Crystals of space group Cm that contain nitrogen: mean nearest-neighbour distance, minimum optical phonon frequency and shear modulus

The table lists the mean nearest-neighbour distance, minimum optical phonon frequency and shear modulus of 9 crystals of space group Cm that contain nitrogen, calculated with PET-MAD-S 1.6 in UPET 0.3.1.

| crystal | mean nearest-neighbour distance (Å) | min. optical phonon at Γ (cm⁻¹) | shear modulus (GPa) |
|---|---|---|---|
| Ti3VC2N2 | 2.096 | 187.2 | 169 |
| Zr4HfC2N3 | 2.289 | 123.3 | 156 |
| W4MoN5 | 2.166 | 104.7 | 128 |
| Ta2W3CN4 | 2.191 | 104.2 | 167 |
| TiTaCN | 2.148 | 100.5 | 161 |
| YGaN2 | 2.012 | 85.5 | 50 |
| Ga2BiN3 | 1.994 | 75.1 | 57 |
| Y3Sc2GaN6 | 2.240 | 72.1 | 101 |
| GaIn5As3N3 | 2.265 | 53.9 | 39 |

For the shear modulus, the extremes are Ti3VC2N2 at 169 GPa and GaIn5As3N3 at 39 GPa. In most cases, a crystal with a higher shear modulus also has a higher minimum optical phonon frequency.

Against this tendency, Ta2W3CN4 has a higher shear modulus than Zr4HfC2N3 (167 GPa against 156 GPa) and still a lower minimum optical phonon frequency (104.2 cm⁻¹ against 123.3 cm⁻¹). Likewise, TiTaCN does not fit the pattern when set beside W4MoN5. Its shear modulus is higher (161 GPa against 128 GPa), yet the minimum optical phonon frequency of TiTaCN is lower than that of W4MoN5, 100.5 cm⁻¹ against 104.7 cm⁻¹. Averaged over the 4 crystals that contain gallium, the shear modulus is 62 GPa, compared with 156 GPa for the rest. Although Ti3VC2N2 and Ta2W3CN4 match closely in shear modulus, at 169 GPa and 167 GPa, their minimum optical phonon frequency is clearly different, 187.2 cm⁻¹ against 104.2 cm⁻¹.